Here we look at 17 crystals that contain tantalum. For each one, the table gives the elastic constant C33, density, elastic constant C44 and elastic constant C13 as calculated with PBEsol using the unnamed code.

| crystal | C33 (GPa) | density (g/cm³) | C44 (GPa) | C13 (GPa) |
|---|---|---|---|---|
| TaN (P6_3/mmc) | 820 | 15.237 | 267 | 172.83 |
| TiTa2NbC4 (I-4m2) | 709 | 10.663 | 190 | 122.98 |
| Ta2Nb3CN4 (I4/mmm) | 632 | 11.069 | 100 | 140.66 |
| Zr2TaNbN4 (P-6m2) | 594 | 9.634 | 149 | 167.90 |
| TaNb3C4 (R-3m) | 564 | 9.582 | 261 | 206.39 |
| ZrHf2TaN4 (P3m1) | 558 | 12.674 | 139 | 166.42 |
| Ta6CN2 (P-31m) | 495 | 15.670 | 168 | 206.12 |
| TaRuN (P4/nmm) | 473 | 13.920 | 147 | 192.79 |
| Ta2IrW (P4/mmm) | 434 | 18.886 | 99 | 200.43 |
| TaCo2Rh (P4/mmm) | 413 | 13.331 | 198 | 198.45 |
| TiTaAl2Ru4 (R-3m) | 395 | 10.167 | 112 | 166.45 |
| TaPt4 (I4/m) | 393 | 20.811 | 138 | 237.44 |
| TiTaRe2 (P4mm) | 370 | 16.210 | 122 | 191.64 |
| Ta2NbSiC4 (P3m1) | 335 | 8.505 | 56 | 159.62 |
| TaWO4 (I-4m2) | 325 | 10.667 | 44 | 34.01 |
| Ta3Al5 (P4/mmm) | 217 | 8.775 | 104 | 99.66 |
| Ta2Ga3 (P4/m) | 199 | 11.965 | 92 | 144.58 |

As a general pattern, the elastic constant C44 tends to be higher where the elastic constant C33 is higher. Some crystals may not follow it. Not every pair follows it. Compare Ta2Nb3CN4 and TaCo2Rh: the elastic constant C33 of Ta2Nb3CN4 is 632 GPa, that of TaCo2Rh is 413 GPa, but for the elastic constant C44 we find 100 GPa for Ta2Nb3CN4 and 198 GPa for TaCo2Rh, so the elastic constant C44 of Ta2Nb3CN4 is lower. For a further exception, take Ta2IrW and TiTaRe2. You would expect Ta2IrW, with the higher elastic constant C33 of 434 GPa against 370 GPa, to follow the trend. Its elastic constant C44, however, is lower: 99 GPa for Ta2IrW compared with 122 GPa for TiTaRe2.